**Calculated Fermi velocity and maximum atomic spin moment of crystals that contain antimony**

This table gives Fermi velocity and maximum atomic spin moment for 6 crystals that contain antimony. None of these values are measured. They come from WC calculations carried out in FLEUR. Before these calculations, the structures were relaxed with a different method, PBE. The mean atomic mass in the table is not a result of the calculations. It follows directly from the formula.

```
crystal     structure  mean Fermi velocity (×10⁵ m/s)  mean atomic mass (u)  max. spin moment of an atom (μB)
Ni2WSb        Heusler                             2.5                105.75                              0.00
MnNi2Sb       Heusler                             4.3                 73.52                              3.60
MnCuSb   half-Heusler                             5.6                 80.08                              3.93
MnPdSb   half-Heusler                             7.4                 94.37                              3.90
VNi2Sb        Heusler                             2.0                 72.52                              1.45
MnNiSb   half-Heusler                             7.8                 78.46                              3.65
```

Of all the crystals listed, MnNiSb has the highest Fermi velocity, at 7.8 ×10⁵ m/s. The lowest value belongs to VNi2Sb, at 2.0 ×10⁵ m/s. The Fermi velocity and the maximum atomic spin moment tend to go together in this table: a higher Fermi velocity usually comes with a larger maximum atomic spin moment. MnNiSb and MnCuSb go against this trend. MnNiSb has the higher Fermi velocity of the two (7.8 ×10⁵ m/s against 5.6 ×10⁵ m/s), yet its maximum atomic spin moment (3.65 μB) is smaller than that of MnCuSb (3.93 μB). Averaged over the 3 crystals that have the half-Heusler structure, the Fermi velocity is 6.9 ×10⁵ m/s. For the remaining crystals the mean is 2.9 ×10⁵ m/s.